This table holds 12 crystals of space group Fdd2 that contain oxygen. The maximum atomic spin moment and formation energy shown for each were calculated with PBE+U in VASP 6.6.1.

```
crystal     max. spin moment of an atom (μB)  formation energy (eV/atom)
CaCrOF4                                 2.16                      -3.145
V2CdP2O10                               1.08                      -2.487
V2HgP2O10                               1.07                      -2.350
Mn2Mo2O7                                4.60                      -2.017
Na2ZnCr2O6                              2.04                      -1.938
V2Te2O9                                 0.00                      -1.915
Mn2Cr2O7                                4.10                      -1.905
K3Fe2O4                                 4.15                      -1.635
Mn3SnSeO8                               3.85                      -1.536
Mn2Co2O7                                2.69                      -1.318
V2CdN2O10                               1.08                      -1.251
Co2S2O9                                 1.21                      -1.001
```

The highest formation energy in the table belongs to Co2S2O9 (-1.001 eV/atom), the lowest to CaCrOF4 (-3.145 eV/atom). I find no clear connection between formation energy and maximum atomic spin moment among these crystals.

If I take only the 3 crystals that contain chromium, the mean formation energy is -2.329 eV/atom. Without them it is -1.723 eV/atom. I find Na2ZnCr2O6 and Mn2Cr2O7 nearly matched in formation energy (-1.938 eV/atom, -1.905 eV/atom), while their maximum atomic spin moment values (2.04 μB, 4.10 μB) are clearly different.